### Point defects in crystals that contain boron and their calculated gap between filled and empty levels and maximum atomic spin moment

The table below lists the gap between filled and empty levels and maximum atomic spin moment of 21 point defects in crystals that contain boron. All values were calculated with HSE06@PBE in GPAW 26.7.0. The geometries entering these calculations come from a prior relaxation with PBE.

```
crystal	crystal structure	defect	gap between filled and empty levels (eV)	max. spin moment of an atom (μB)
Al3GaB2N6	Cm	Al interstitial, cell of 37 atoms	0.935	0.076
Na3BN2	P2_1/c	B interstitial, cell of 25 atoms	1.390	0.078
AlGaB4N6	P3m1	N vacancy (site 3 of 6), cell of 47 atoms	0.694	0.079
AlBN2	Cm	B interstitial, cell of 33 atoms	0.937	0.088
BaZnBO3F	P-6	F vacancy, cell of 27 atoms	1.161	0.102
B3SbP2	P3m1	P vacancy (site 1 of 2), cell of 23 atoms	0.931	0.127
B4PN3	Cm	O-doped, cell of 32 atoms	1.146	0.136
BN	wurtzite	N vacancy, cell of 47 atoms	1.288	0.154
Al6GaBN8	P-42m	Al vacancy (site 3 of 3), cell of 31 atoms	1.815	0.169
Sr2MgB2O6	C2/m	25% Ge	1.424	0.173
NaMgBO3	C2/c	Ge-doped, cell of 36 atoms	1.852	0.187
CsBe2BO3F2	R32	Ge-doped, cell of 36 atoms	2.239	0.192
KBe2BO3F2	R32	Ge-doped, cell of 36 atoms	2.271	0.200
B6P	R-3m	P vacancy, cell of 27 atoms	0.626	0.239
Al2GaBN4	Aem2	N interstitial, cell of 33 atoms	2.584	0.252
AlBO3	R-3c	Ge-doped, cell of 40 atoms	1.673	0.260
InBF4	Pnma	O-doped, cell of 24 atoms	1.557	0.276
BAsO4	I-4	B vacancy, cell of 29 atoms	3.152	0.284
GaBO3	R-3c	16.7% N	2.680	0.299
LiGeBO4	I-4	B vacancy, cell of 34 atoms	2.366	0.393
TaNbB2O8	I-4m2	W-doped, cell of 48 atoms	1.839	0.604
```

The gap between filled and empty levels is largest for the B vacancy in BAsO4 (3.152 eV) and smallest for the P vacancy in B6P (0.626 eV). Looking down the table, one sees that the maximum atomic spin moment mostly follows the gap between filled and empty levels: crystals with a larger gap between filled and empty levels usually have a larger maximum atomic spin moment. The trend does not hold for the B interstitial in Na3BN2 and the P vacancy in B6P. Although the B interstitial in Na3BN2 has the larger gap between filled and empty levels of the two (1.390 eV against 0.626 eV), its maximum atomic spin moment is smaller than that of the P vacancy in B6P (0.078 μB against 0.239 μB).